**Log entry: minimum optical phonon frequency, net spin moment per atom and elastic constant C13 of crystals that contain cobalt**

Table of minimum optical phonon frequency, net spin moment per atom and elastic constant C13 for 8 crystals that contain cobalt. The calculations were done in the unnamed plane-wave code with r2SCAN. Mean atomic mass is worked out from the formula, not computed in the runs.

| crystal | structure | min. optical phonon at Γ (cm⁻¹) | net moment per atom (μB) | C13 (GPa) | mean atomic mass (u) |
|---|---|---|---|---|---|
| Co3Ni2Pt | I4_1/amd | 91.28 | 1.275 | 194.41 | 82 |
| AlFeCo2 | Heusler | 255.40 | 1.255 | 152.56 | 50 |
| Mn4Co3Pt | P4/mmm | 89.89 | 2.140 | 143.81 | 74 |
| Mn4Co3Ni | P4/mmm | 114.89 | 2.137 | 137.49 | 57 |
| Mn4Co3Pd | P4/mmm | 99.32 | 2.159 | 129.77 | 63 |
| Sc2GaCo | P4/mmm | 128.68 | 0.195 | 74.53 | 55 |
| Sc2AlCo | P4/mmm | 154.55 | 0.200 | 73.59 | 44 |
| MnCoF6 | R-3 | 130.19 | 0.750 | 32.05 | 28 |

The elastic constant C13 runs from 32.05 GPa for MnCoF6 up to 194.41 GPa for Co3Ni2Pt. Elastic constant C13 and mean atomic mass tend to go up together here: where the elastic constant C13 is higher, the mean atomic mass is mostly higher as well. Compare AlFeCo2 with Mn4Co3Pd: elastic constant C13 is 152.56 GPa and 129.77 GPa, mean atomic mass is 50 u and 63 u. So AlFeCo2 has the higher elastic constant C13 but the lower mean atomic mass.